Results for point defects in crystals that contain lithium: maximum gap near the Fermi level and maximum atomic spin moment

The table below contains 13 point defects in crystals that contain lithium, together with their maximum gap near the Fermi level and maximum atomic spin moment as calculated in SIESTA with WC. The structures entering these calculations were taken from an earlier relaxation with PBEsol.

```
crystal    crystal structure                                      defect  max. gap near the Fermi level (eV)  max. spin moment of an atom (μB)
Li2BrCl                 Imma                   S-doped, cell of 32 atoms                               4.382                               0.7
Li5TaO5                 C2/m  Li vacancy (site 1 of 3), cell of 32 atoms                               3.798                               0.1
LiF                rock salt                  Pd-doped, cell of 54 atoms                               2.984                               0.8
LiAlO2              P4_12_12                  Sn-doped, cell of 32 atoms                               2.874                               0.3
Li12WMoN8              P-4m2  Li vacancy (site 1 of 4), cell of 43 atoms                               2.738                               0.1
LiNbO3                   R-3         Nb-on-Li antisite, cell of 40 atoms                               2.703                               0.6
LiTaO3                  Cmcm                  Mo-doped, cell of 30 atoms                               2.172                               0.8
Li2TaNbO6                 R3                  Re-doped, cell of 40 atoms                               1.876                               1.1
Li2SnN2                P-3m1                Sn vacancy, cell of 29 atoms                               1.515                               0.6
Li2CrF6             P4_2/mnm                  Fe-doped, cell of 36 atoms                               1.434                               3.5
NaLiCr2F8               Immm                  Pb-doped, cell of 36 atoms                               1.200                               2.8
Li2AlFeO4             Pmn2_1                Li vacancy, cell of 31 atoms                               1.181                               3.8
LiMnO2                  Fddd            H interstitial, cell of 33 atoms                               0.510                               4.2
```

On the whole, a larger maximum atomic spin moment goes together with a smaller maximum gap near the Fermi level in this table. One exception concerns S-doped Li2BrCl and the Li vacancy in Li12WMoN8. The maximum atomic spin moment is larger for S-doped Li2BrCl (0.7 μB) than for the Li vacancy in Li12WMoN8 (0.1 μB), while the maximum gap near the Fermi level of S-doped Li2BrCl, at 4.382 eV, is larger than that of the Li vacancy in Li12WMoN8, at 2.738 eV.